Transverse speed of sound and density for a set of crystals that contain silver

We calculated the transverse speed of sound and density of 8 crystals that contain silver. The method was PET-MAD-S 1.6, and the program was UPET. The results fill the table below.

| crystal | transverse speed of sound (km/s) | density (g/cm³) |
|---|---|---|
| Cu3AgGe4P4S4 (R3m) | 2.688 | 4.47 |
| Zn2AlAgS4 (I-42m) | 2.534 | 4.01 |
| Na3Sc3Ag6As4P2 (P321) | 2.323 | 5.79 |
| Na2AgSb (Cmcm) | 1.872 | 4.38 |
| YMgAg (P6_3/mmc) | 1.867 | 5.28 |
| AgInTe2 (P4/mmm) | 1.838 | 7.27 |
| AlInAg2Te4 (I-4) | 1.585 | 5.57 |
| LiAg3Pd2H4 (Amm2) | 1.383 | 8.14 |

The transverse speed of sound ranges from 1.383 km/s for LiAg3Pd2H4 up to 2.688 km/s for Cu3AgGe4P4S4. There is a clear trend. A higher transverse speed of sound tends to come with a lower density. A few crystals may break it. Na3Sc3Ag6As4P2 and YMgAg go against the trend. The transverse speed of sound is 2.323 km/s for Na3Sc3Ag6As4P2 and 1.867 km/s for YMgAg. But the density is 5.79 g/cm³ for Na3Sc3Ag6As4P2 and 5.28 g/cm³ for YMgAg, so it is higher for Na3Sc3Ag6As4P2. Na2AgSb and AgInTe2 nearly match in transverse speed of sound (1.872 km/s and 1.838 km/s). Their density values, 4.38 g/cm³ and 7.27 g/cm³, are far apart.